Computed mean nearest-neighbour distance and density, crystals that contain silicon

Calculated values of mean nearest-neighbour distance and density follow for 12 crystals that contain silicon. Method: PBE. Program: the unnamed code. Mean atomic mass is taken from the formula rather than calculated.

| crystal | mean nearest-neighbour distance (Å) | mean atomic mass (u) | density (g/cm³) |
|---|---|---|---|
| Co5Pd3Si8 (Cm) | 2.300 | 52.4 | 6.702 |
| Co2PdPtSiGe3 (Pm) | 2.381 | 83.2 | 9.488 |
| Si8Ge3Sn (Cm) | 2.398 | 46.8 | 3.485 |
| SnSiO4 (P2) | 1.726 | 35.1 | 3.730 |
| Si4Ge3Sn (Pm-3m) | 2.681 | 56.1 | 4.837 |
| SiC3 (P-4m2) | 1.696 | 16.0 | 3.296 |
| ZrHfTi2Ir4Si4 (Pm) | 2.527 | 103.9 | 11.194 |
| YSc2AlSi4O14 (C2) | 1.718 | 24.6 | 3.512 |
| Si3Ge4Sn (I-42m) | 2.459 | 61.7 | 4.329 |
| Si3Sn (C2/m) | 2.442 | 50.7 | 3.549 |
| Pt2SiSn (Pmc2_1) | 2.449 | 134.2 | 12.289 |
| Si4Ge3Sn (P3m1) | 2.436 | 56.1 | 3.979 |

Pt2SiSn has the highest density in the table, at 12.289 g/cm³, and SiC3 the lowest, at 3.296 g/cm³. As a rule, though with exceptions, a crystal with a higher density here also has a higher mean atomic mass. Co5Pd3Si8 goes against this. Its density is higher than that of Si3Ge4Sn (6.702 g/cm³ against 4.329 g/cm³), yet its mean atomic mass is lower (52.4 u against 61.7 u). More room per atom makes Si3Ge4Sn less dense than Co5Pd3Si8: 23.66 Å³, compared with 12.99 Å³. That outweighs the greater mean atomic mass of Si3Ge4Sn, since density is mean atomic mass divided by volume per atom. PBE usually gives volumes slightly larger than measured, and so densities slightly too low. Not all of these crystals need be possible to make. Some of them exist only on paper, and calculations like these cannot tell which.